I ran PBE calculations in Quantum ESPRESSO for 15 crystals that contain sulfur, and the table gives the resulting band gap and mean nearest-neighbour distance.

```
crystal            band gap (eV)  mean nearest-neighbour distance (Å)
InS (NiAs type)            0.000                                 2.86
LiAuS2 (C2/c)              0.346                                 2.40
Co2SO (P-6m2)              0.000                                 2.18
LaAgTeS (P2_1/c)           0.706                                 2.69
Cd5Te2S3 (R3m)             0.000                                 2.62
ZrIn2S2N2 (P-6m2)          0.000                                 2.42
ZnHgSeS (R3m)              0.000                                 2.49
CsLiH4SO5 (Cm)             4.474                                 1.44
SrSnS3 (R3m)               0.335                                 2.77
NiS (NiAs type)            0.000                                 2.38
TiFeS2 (P-3m1)             0.000                                 2.43
MgZn2Hg3S6 (P3m1)          0.319                                 2.45
ZrTi3S8 (C222)             0.000                                 2.42
Zn3Se2S (Imm2)             1.356                                 2.40
Sn6Te3Se2S (C2/m)          0.000                                 3.03
```

The mean nearest-neighbour distance did not follow the band gap in any clear way here. In terms of mean nearest-neighbour distance, Sn6Te3Se2S was at the top with 3.03 Å and CsLiH4SO5 at the bottom with 1.44 Å.